# Calculated gap between filled and empty levels and change in volume per atom of vanadium-doped crystals that contain oxygen

The table below lists the gap between filled and empty levels and change in volume per atom of 8 vanadium-doped crystals that contain oxygen. All values were calculated with r2SCAN+D3(BJ)-ATM in the unnamed plane-wave code.

```
crystal    crystal structure                     defect  gap between filled and empty levels (eV)  change in volume (%)
K3NaSe2O8              P-3m1  V-doped, cell of 42 atoms                                      0.00                  0.72
GeSnO4                  Cmmm  V-doped, cell of 24 atoms                                      1.24                  0.61
HfO2                P4_2/nmc  V-doped, cell of 48 atoms                                      0.78                  0.19
CaMoO4                I4_1/a  V-doped, cell of 48 atoms                                      0.00                 -0.28
HfTi3O8                 Immm  V-doped, cell of 36 atoms                                      0.43                 -0.47
In2O3                   R-3c  V-doped, cell of 40 atoms                                      0.00                 -1.29
Sr2ZnMoO6               I4/m  V-doped, cell of 40 atoms                                      0.00                 -1.53
Nb2O5                   C2/c  V-doped, cell of 28 atoms                                      2.62                 -1.69
```

The change in volume per atom does not follow the gap between filled and empty levels in any clear way across this set.